Formation energy, lattice parameter b and mean nearest-neighbour distance of crystals of space group Pm that contain sulfur

For 9 crystals of space group Pm that contain sulfur, the table gives formation energy, lattice parameter b and mean nearest-neighbour distance as calculated with PBE+D3(BJ) in VASP.

```
crystal       formation energy (eV/atom)  b (Å)  mean nearest-neighbour distance (Å)
Ti2W2SeS7                          −1.01  3.215                               2.4140
ZrTaW2Se6S2                        −0.80  3.356                               2.5098
NbW3Te4Se2S2                       −0.45  3.368                               2.5488
Ta4Se5S3                           −0.94  3.377                               2.5152
TiSnTe2S2                          −0.64  3.610                               2.5682
ZrHfSe3S3                          −1.21  3.647                               2.4429
HfSnSe2S2                          −0.92  3.695                               2.5886
Bi2Sb2Se3S3                        −0.36  4.013                               2.7785
Cd3HgS4                            −0.55  4.161                               2.5404
```

The mean nearest-neighbour distance and the formation energy tend to rise together: a crystal whose mean nearest-neighbour distance is larger usually has a higher formation energy. HfSnSe2S2 runs against this: its mean nearest-neighbour distance is larger than that of Cd3HgS4 (2.5886 Å against 2.5404 Å), yet its formation energy, −0.92 eV/atom, is lower than the −0.55 eV/atom of Cd3HgS4. With 2.7785 Å, Bi2Sb2Se3S3 has the largest mean nearest-neighbour distance in the table, while Ti2W2SeS7 has the smallest, 2.4140 Å.